**Band gap and effective electron mass of crystals of space group P-3m1**

Listed here are 7 crystals of space group P-3m1 together with their band gap and effective electron mass, which were obtained from AM05 calculations in SIESTA. For every crystal, the structure entering these calculations had first been relaxed with r2SCAN. No calculation is involved in the mean atomic mass, which follows from the composition given by the formula.

```
crystal    band gap (eV)  mean atomic mass (u)  electron mass (mₑ)
Ba3SeS2              2.3                    93                0.40
BaHfSb2O8            2.6                    57                0.43
Ca3SeS2              2.1                    44                0.39
BaHfAs2O8            3.8                    49                0.50
Sr3SeS2              2.4                    68                0.38
BaHfN2O8             3.0                    39                0.68
BaHfP2O8             4.4                    42                0.67
```

Among these crystals, BaHfP2O8 has the largest band gap, 4.4 eV, and Ca3SeS2 the smallest band gap, 2.1 eV. Crystals with a larger effective electron mass tend to have a larger band gap as well. Compared with Sr3SeS2, Ba3SeS2 has a larger effective electron mass (0.40 mₑ vs. 0.38 mₑ) and still a smaller band gap (2.3 eV vs. 2.4 eV), contrary to the trend. The series Ca3SeS2 2.1 eV, Sr3SeS2 2.4 eV, Ba3SeS2 2.3 eV shows no consistent rise or fall of the band gap as one element is exchanged for those below it in its group. Averaged over the 3 entries that contain sulfur, the band gap is 2.3 eV, whereas the remaining crystals average 3.5 eV.